# Computed effective electron mass, electron affinity and ionisation energy for sheets that contain sulfur

The table gives the effective electron mass, electron affinity and ionisation energy of 14 sheets that contain sulfur, all of which I computed at the rev-vdW-DF2 level using Quantum ESPRESSO.

\begin{tabular}{lrrrr}
\hline
crystal & form & electron mass (mₑ) & electron affinity (eV) & ionisation energy (eV) \\
\hline
ZrSeS & single layer & 0.67 & 5.387 & 6.1 \\
GeSnS3 & 2 layers & 2.03 & 4.271 & 5.7 \\
Ge4TeSeS2 & single layer & 0.21 & 3.516 & 4.7 \\
Sn2SbS2I3 & single layer & 0.31 & 4.517 & 5.7 \\
PtSnSe2S2 & 3 layers & 0.77 & 5.011 & 5.9 \\
WS2 & single layer & 0.32 & 4.037 & 5.9 \\
GeS & 4 layers & 1.78 & 3.800 & 5.1 \\
Sn2SeS & 2 layers & 0.17 & 3.798 & 4.6 \\
Ge2SeS & 3 layers & 1.77 & 3.799 & 4.9 \\
Sc2Ge2S5 & 2 layers & 0.26 & 5.208 & 6.2 \\
ZrSn2S6 & 2 layers & 0.66 & 5.989 & 6.8 \\
PtSn2S6 & single layer & 0.76 & 5.058 & 6.5 \\
ZrS2 & 5 layers & 0.50 & 5.598 & 6.5 \\
Sb2S3 & 3 layers & 0.15 & 5.402 & 5.8 \\
\hline
\end{tabular}

At the upper end of the effective electron mass values lies GeSnS3 with 2.03 mₑ. At the lower end lies Sb2S3 with 0.15 mₑ. I find no clear relation between the ionisation energy and the effective electron mass in this set. I find a mean effective electron mass of 1.21 mₑ for the 5 crystals that contain germanium, and of 0.48 mₑ for all others.